For 8 crystals of space group P4/nmm that contain silver, the maximum zone-centre phonon frequency without LO shift and minimum optical phonon frequency were calculated with MACE-MPA-0, using MACE 0.3.16, and are collected in the table that follows.

```
crystal    max. phonon at Γ, no LO shift (cm⁻¹)  min. optical phonon at Γ (cm⁻¹)
NaAgO                                       361                             -116
AgMo                                        140                              -34
TlAgTe                                       98                               21
EuAgPdAs2                                   196                               37
AgPt                                        155                               71
CoAg                                        216                               75
TiAg                                        281                               85
HfAg                                        151                              112
```

Of the crystals in the table, HfAg has the highest minimum optical phonon frequency, at 112 cm⁻¹, and NaAgO the lowest, at -116 cm⁻¹. No consistent connection between the minimum optical phonon frequency and the maximum zone-centre phonon frequency without LO shift can be discerned in these data.

Observe that some frequencies in the table carry a negative sign. By convention these represent imaginary frequencies, and they show that the structure is not stable in this form.